### Minimum direct gaps across a set of crystals that contain caesium

Calculated with PBE+D3(BJ) in Quantum ESPRESSO 7.5, the minimum direct gaps of 9 crystals that contain caesium are collected in the table below. Before these calculations, all structures were relaxed with PBE. The mean atomic mass is not a calculated result but follows from the formula.

```
crystal             minimum direct gap (eV)  mean atomic mass (u)
Cs2CuAsCl6 (Fm-3m)                     1.40                 61.70
Cs2SnCl6 (Fm-3m)                       2.65                 66.36
Cs2RbI3 (I4/mmm)                       3.81                122.00
Cs2RbBr3 (I4/mmm)                      4.21                 98.50
CsLiH4SO5 (Cm)                         4.95                 21.33
Cs2RbF3 (I4/mmm)                       5.40                 68.05
Cs2CuAsBr6 (Fm-3m)                     1.14                 88.37
Cs2RbCl3 (I4/mmm)                      4.80                 76.27
CsRbCl2 (P4/mmm)                       4.91                 72.32
```

Between the mean atomic mass and the minimum direct gap, no clear relation can be seen in these results. Along the series Cs2RbF3 5.40 eV, Cs2RbCl3 4.80 eV, Cs2RbBr3 4.21 eV, Cs2RbI3 3.81 eV, where one element moves down its group, the minimum direct gap falls at each step.